What follows is a table of 14 crystals of space group R-3, each given with its band gap and mean nearest-neighbour distance. None of these figures was measured: they come from calculations with PBEsol, carried out in VASP.

\begin{tabular}{lrr}
\hline
crystal & band gap (eV) & mean nearest-neighbour distance (Å) \\
\hline
LaScB2O6 & 4.7 & 1.56 \\
HfCdO3 & 3.0 & 2.08 \\
La2HfPbO6 & 2.3 & 2.18 \\
CaMnC2O6 & 2.1 & 1.49 \\
Ba2TaSbO6 & 1.7 & 2.17 \\
SnPb6Te7 & 0.5 & 3.19 \\
CaLa2CrO6 & 0.0 & 2.04 \\
LiTi8O13 & 0.0 & 1.98 \\
La3Ni2 & 0.0 & 2.79 \\
Mo6SbSe8 & 0.0 & 2.54 \\
La2PtSiO6 & 0.0 & 1.97 \\
FeNiC2O6 & 0.0 & 1.45 \\
Li2NbSbSe6 & 0.0 & 2.57 \\
Al10CuW & 0.0 & 2.74 \\
\hline
\end{tabular}

The band gap does not appear to follow the mean nearest-neighbour distance in any recognisable way here. Of all the entries, SnPb6Te7 shows the largest mean nearest-neighbour distance and FeNiC2O6 the smallest: 3.19 Å against 1.45 Å.